The table lists the density, lattice parameter c and mean nearest-neighbour distance of 11 crystals with the rutile structure, calculated with rSCAN in VASP. No calculation is needed for the mean atomic mass: the formula gives it.

| crystal | density (g/cm³) | c (Å) | mean nearest-neighbour distance (Å) | mean atomic mass (u) |
|---|---|---|---|---|
| IrSe2 | 9.305 | 3.9047 | 2.463 | 117 |
| IrS2 | 8.052 | 3.6935 | 2.331 | 85 |
| ZrO2 | 5.320 | 3.2551 | 2.102 | 41 |
| HfO2 | 9.438 | 3.2027 | 2.075 | 70 |
| SnO2 | 6.933 | 3.1955 | 2.056 | 50 |
| ZnF2 | 4.972 | 3.1314 | 2.013 | 34 |
| MgF2 | 3.237 | 3.0288 | 1.967 | 21 |
| IrO2 | 11.583 | 3.1735 | 1.965 | 75 |
| TiO2 | 4.249 | 2.9577 | 1.950 | 27 |
| GeO2 | 6.165 | 2.8866 | 1.886 | 35 |
| SiO2 | 4.283 | 2.6692 | 1.759 | 20 |

Of all entries, IrO2 has the highest density, at 11.583 g/cm³, while MgF2 has the lowest, at 3.237 g/cm³. Where the density is higher, the mean atomic mass tends to be higher too. The trend fails for HfO2 against IrS2. With the higher density (9.438 g/cm³ against 8.052 g/cm³), HfO2 has the lower mean atomic mass (70 u against 85 u). The lower density of IrS2 comes from its larger volume per atom, 17.6 Å³ against 12.3 Å³ for HfO2. This outweighs its heavier atoms. IrO2 and IrSe2 form one more exception, as IrO2 has the higher density of the two (11.583 g/cm³ and 9.305 g/cm³) but a lower mean atomic mass (75 u and 117 u). Although the atoms of IrSe2 are heavier, its volume per atom of 20.8 Å³, against 10.7 Å³ for IrO2, makes it the less dense of the two. For TiO2 4.249 g/cm³, ZrO2 5.320 g/cm³, HfO2 9.438 g/cm³, where only one element changes down its group, the density climbs at each step. The 3 crystals that contain iridium have a mean density of 9.647 g/cm³, the others one of 5.575 g/cm³. IrSe2 and HfO2 almost match in density (9.305 g/cm³ against 9.438 g/cm³). Their mean atomic masses, 117 u and 70 u, do not.